Calculated band gaps of crystals that contain germanium

The table lists the band gaps of 10 crystals that contain germanium, calculated with WC in GPAW 26.7.0. Structural relaxation preceded these calculations and was carried out with PBEsol. The column of mean atomic mass follows from composition alone.

| crystal | structure | band gap (eV) | mean atomic mass (u) |
|---|---|---|---|
| NiIr5Si3Ge3 | Imm2 | 0.0 | 110.2 |
| TaNbSi2Ge2 | Cm | 0.0 | 79.2 |
| PtIr3Si3Ge | Pm | 0.0 | 116.1 |
| HgGeTeS | P4/mmm | 0.0 | 108.2 |
| Si6GeSn4C | Pm | 0.0 | 60.7 |
| VCoGe | half-Heusler | 0.7 | 60.8 |
| Zn2GeSnO6 | R3 | 1.4 | 41.8 |
| Ge3N4 | I-43d | 1.9 | 39.1 |
| Ge3N4 | P31c | 2.2 | 39.1 |
| Si5GeN8 | I-4 | 3.6 | 23.2 |

Where the band gap is larger, the mean atomic mass is usually lower. The tendency does not hold for VCoGe and Si6GeSn4C. The band gap of VCoGe is larger, 0.7 eV against 0.0 eV, but its mean atomic mass, 60.8 u, is higher than that of Si6GeSn4C, 60.7 u. The mean band gap is 2.6 eV among the 3 crystals that contain nitrogen and 0.3 eV among the others.